# Calculated volume per atom and band gap across crystals that contain indium

The table below lists volume per atom and band gap for 10 crystals that contain indium, all calculated with HSE06 in VASP.

| crystal | volume per atom (Å³) | band gap (eV) |
|---|---|---|
| Ca2InAgSe4 (I-42m) | 31.93 | 2.32 |
| Na2InH4IO4 (P4/nmm) | 14.79 | 4.42 |
| Al5InN6 (P3m1) | 11.16 | 2.71 |
| InP (zinc blende) | 25.67 | 1.40 |
| AlInP2 (P3m1) | 22.92 | 2.21 |
| ScInAg2S4 (P222_1) | 24.62 | 2.43 |
| In3As2P (I-4m2) | 27.47 | 0.70 |
| Ga3InSb4 (P-43m) | 30.36 | 0.44 |
| Al5InSb6 (P3m1) | 30.25 | 1.20 |
| AlGa3In6P10 (C2) | 23.43 | 1.85 |

As a rule, crystals with a larger volume per atom here have a smaller band gap, though not every pair follows it. The tendency does not hold for Ca2InAgSe4 and InP. The volume per atom is 31.93 Å³ for Ca2InAgSe4 and 25.67 Å³ for InP, while the band gap is 2.32 eV and 1.40 eV respectively, so the band gap of Ca2InAgSe4 is larger. The band gap runs from 0.44 eV for Ga3InSb4 up to 4.42 eV for Na2InH4IO4.